# Films with (10-10) faces that contain selenium: computed surface energy and mean nearest-neighbour distance

The table lists the surface energy and mean nearest-neighbour distance of 11 films with (10-10) faces that contain selenium, which we calculate with MACE-MPA-0 in MACE 0.3.16.

| crystal | crystal structure | film | surface energy (J/m²) | mean nearest-neighbour distance (Å) |
|---|---|---|---|---|
| MgZnSe2(10-10) | R-3m | 6.6 Å | 0.307 | 2.44 |
| Zn2CdHg3Se3S3(10-10) | P31m | 18.5 Å | 0.180 | 2.47 |
| HgSe(10-10) | P3_221 | 12.4 Å | 0.152 | 2.51 |
| TiCrSe2(10-10) | P-3m1 | 6.4 Å | 0.421 | 2.58 |
| CdSe(10-10) | wurtzite | 3.8 Å | 0.193 | 2.62 |
| Mg3Te2Se(10-10) | P6_3mc | 7.8 Å | 0.277 | 2.65 |
| Sn3Se2S(10-10) | P-3m1 | 3.6 Å | 0.353 | 2.70 |
| GaSe(10-10) | NiAs type | 13.1 Å | 0.224 | 2.73 |
| TlSe(10-10) | P6_3/mmc | 4.5 Å | 0.104 | 2.94 |
| Sn3Te2Se(10-10) | P-3m1 | 15.1 Å | 0.220 | 2.96 |
| Pb6Te5Se(10-10) | P-3m1 | 11.7 Å | 0.268 | 3.07 |

The surface energy does not follow the mean nearest-neighbour distance in any clear way across these crystals. Among the crystals, TiCrSe2(10-10) reaches the highest surface energy with 0.421 J/m², while TlSe(10-10) shows the lowest surface energy with 0.104 J/m².